# Crystals of space group R3m that contain sulfur: density and band gap

We calculated density and band gap for 8 crystals of space group R3m that contain sulfur with PBEsol. GPAW was used for all runs. The results are listed below.

```
crystal    density (g/cm³)  band gap (eV)
Zn3CdTeS3              4.9            0.2
Hg2TeS                 7.8            0.0
ZnBeS2                 3.4            2.7
InAuSeS                8.6            0.0
Cs2SI3Br3              4.6            0.8
ScInSeS                4.9            0.0
SnSeS                  5.2            0.4
Sn4TeS7                4.7            0.2
```

The density ranges from 3.4 g/cm³ for ZnBeS2 to 8.6 g/cm³ for InAuSeS. The band gap and the density tend to move in opposite directions in this table. The tendency does not hold for SnSeS and Zn3CdTeS3. Here SnSeS has the larger band gap, 0.4 eV against 0.2 eV, but a higher density, 5.2 g/cm³ against 4.9 g/cm³.